Point defects in crystals that contain silicon: change in volume per atom and maximum atomic spin moment

The table below lists the change in volume per atom and maximum atomic spin moment of 9 point defects in crystals that contain silicon. All values were calculated with PBEsol in the unnamed plane-wave code.

```
crystal     crystal structure                      defect  change in volume (%)  max. spin moment of an atom (μB)
CoSi2                fluorite  Fe-doped, cell of 48 atoms                 -0.05                               1.8
TiSi2O6                    C2  Ag-doped, cell of 36 atoms                 -1.27                               0.1
Si2Ge3SnN8                R3m  Al-doped, cell of 28 atoms                  1.13                               0.1
Ca2SiO4                I4/mmm  Sb-doped, cell of 35 atoms                  7.23                               0.2
SiO2                       C2                      25% Sb                  3.20                               0.2
FeCo2Si               Heusler  Pt-doped, cell of 32 atoms                  1.78                               2.7
SnSiO4                    I-4  Sb-doped, cell of 30 atoms                  5.11                               0.1
La2Si2O7               P2_1/m  Cl-doped, cell of 44 atoms                  2.42                               0.1
MgSiN2                 Pna2_1  Ge-doped, cell of 32 atoms                  5.98                               0.2
```

For Sb-doped Ca2SiO4, the change in volume per atom is largest in the table, at 7.23 %. For Ag-doped TiSi2O6, it is smallest, at -1.27 %. If the maximum atomic spin moment and the change in volume per atom of the crystals are compared, no clear pattern is found.